# Crystals that contain germanium: maximum zone-centre phonon frequency without LO shift, minimum optical phonon frequency and band gap

The table lists the maximum zone-centre phonon frequency without LO shift, minimum optical phonon frequency and band gap of 6 crystals that contain germanium, all calculated with LDA in GPAW.

| crystal | structure | max. phonon at Γ, no LO shift (cm⁻¹) | min. optical phonon at Γ (cm⁻¹) | band gap (eV) |
|---|---|---|---|---|
| Ge3Pb | P3m1 | 253 | 32.04 | 0.000 |
| Ge3Sn | P3m1 | 276 | 37.70 | 0.000 |
| Si2Ge3Sn | Imm2 | 409 | 62.69 | 0.175 |
| Si2Ge2SnC | P3m1 | 741 | 63.97 | 0.000 |
| Si5Ge3 | Amm2 | 483 | 73.92 | 0.350 |
| Si3Ge | Pmn2_1 | 499 | 93.96 | 0.408 |

On the whole, the crystals with the higher minimum optical phonon frequency also have the larger band gap. The tendency fails for Si2Ge2SnC against Si2Ge3Sn: the minimum optical phonon frequency of Si2Ge2SnC is higher (63.97 cm⁻¹ versus 62.69 cm⁻¹), and still its band gap is smaller (0.000 eV versus 0.175 eV).